The following table contains calculated values: the maximum atomic spin moment and maximum gap near the Fermi level of 12 point defects in crystals that contain magnesium, obtained with HSE06 in VASP. All structures were first relaxed with PBEsol, and the calculations were then performed on them.

| crystal | crystal structure | defect | max. spin moment of an atom (μB) | max. gap near the Fermi level (eV) |
|---|---|---|---|---|
| MgI2 | – | I vacancy, sheet, cell of 35 atoms | 0.03 | 2.600 |
| MgZnSe2 | P3m1 | Br-doped, −0.8% biaxial strain in the (0001) plane, cell of 36 atoms | 0.04 | 2.458 |
| CaMg2I6 | – | I vacancy (next to 3 Mg), sheet, cell of 26 atoms | 0.05 | 2.750 |
| RbMg2AsSe | I-4m2 | As vacancy, −1% biaxial strain in the (001) plane, cell of 24 atoms | 0.05 | 0.415 |
| Mg2HfSiAs4 | I-4 | In-doped, cell of 32 atoms | 0.11 | 1.206 |
| Mg2SiO4 | spinel | 25% Ga | 0.20 | 5.615 |
| Mg2OsH6 | Fm-3m | Na-doped, cell of 36 atoms | 0.26 | 3.972 |
| MgZnO2 | Amm2 | N-doped, −0.5% biaxial strain in the (10-10) plane, cell of 32 atoms | 0.29 | 2.390 |
| Mg4TeSe3 | Cm | 8.33% Sb, −1.5% biaxial strain in the (001) plane | 0.32 | 1.325 |
| MgSc2O4 | spinel | Mg vacancy, cell of 27 atoms | 0.41 | 3.861 |
| Mg2GeSnO6 | R3 | Ge vacancy, cell of 39 atoms | 0.63 | 2.148 |
| MgNi4O8 | R-3m | 3.12% N | 1.60 | 1.511 |

MgNi4O8 with 3.12% N shows the largest maximum atomic spin moment in the table (1.60 μB), while the smallest belongs to the I vacancy in MgI2 (0.03 μB). Sorting the crystals by maximum atomic spin moment gives no recognizable order in the maximum gap near the Fermi level.